The following table gathers calculated formation energy, maximum atomic spin moment and mean nearest-neighbour distance for 14 crystals that contain copper. The calculations were performed in the unnamed code at the PBEsol level.

```
crystal                 formation energy (eV/atom)  max. spin moment of an atom (μB)  mean nearest-neighbour distance (Å)
Nb2Cu3O8 (P-1)                               -1.67                              0.54                               1.8999
MgZnCuO3 (P3m1)                              -1.48                              0.25                               1.9491
Ba4Co2Cu4SeS3O4 (Amm2)                       -1.36                              1.69                               2.3003
Zn5CuO6 (P3m1)                               -1.28                              0.24                               1.9580
CuGeO3 (R-3)                                 -1.18                              0.63                               1.9049
GaCuO2 (P3m1)                                -1.06                              0.07                               1.8974
ZnCuO2 (P3m1)                                -0.92                              0.19                               1.9412
LiMn4CuS8 (F-43m)                            -0.71                              2.30                               2.2628
MgMnCu4Si2S8 (Pm)                            -0.64                              4.06                               2.2050
TiFeCu2Se4 (I-42m)                           -0.37                              2.94                               2.3841
AlCoCuRu (P4mm)                              -0.07                              1.06                               2.4754
Nb2Co2CuAg (Pmna)                             0.19                              0.53                               2.4774
Co3CuAg2Ir6 (Pm)                              0.20                              1.38                               2.5623
CoCuAg2 (P4/mmm)                              0.30                              1.77                               2.6904
```

There is a general tendency for the mean nearest-neighbour distance to be larger in those crystals whose formation energy is higher. Compare GaCuO2 with MgZnCuO3. With -1.06 eV/atom against -1.48 eV/atom, GaCuO2 has a higher formation energy, yet its mean nearest-neighbour distance of 1.8974 Å is smaller than the 1.9491 Å of MgZnCuO3. The formation energy is highest for CoCuAg2, with 0.30 eV/atom, and lowest for Nb2Cu3O8, with -1.67 eV/atom.